For 10 crystals that contain silicon, mean nearest-neighbour distances were computed using Tersoff in LAMMPS, and the results are collected below. Unlike the other columns, the mean atomic mass needs no calculation, only the formula.

| crystal | structure | mean nearest-neighbour distance (Å) | mean atomic mass (u) |
|---|---|---|---|
| SiGe | C2/c | 2.38 | 50.36 |
| SiO2 | Fd-3m | 1.64 | 20.03 |
| Si5Ge | I-4m2 | 2.36 | 35.51 |
| SiO2 | I-4 | 1.64 | 20.03 |
| Si4Ge | C2/m | 2.36 | 36.99 |
| SiGe | P2_1 | 2.42 | 50.36 |
| SiC | Cm | 1.76 | 20.05 |
| Si3Ge | Cm | 2.36 | 39.22 |
| SiO2 | P4_32_12 | 1.64 | 20.03 |
| Si7C | R3m | 2.17 | 26.08 |

In general, mean atomic mass and mean nearest-neighbour distance go up together here, with a few departures.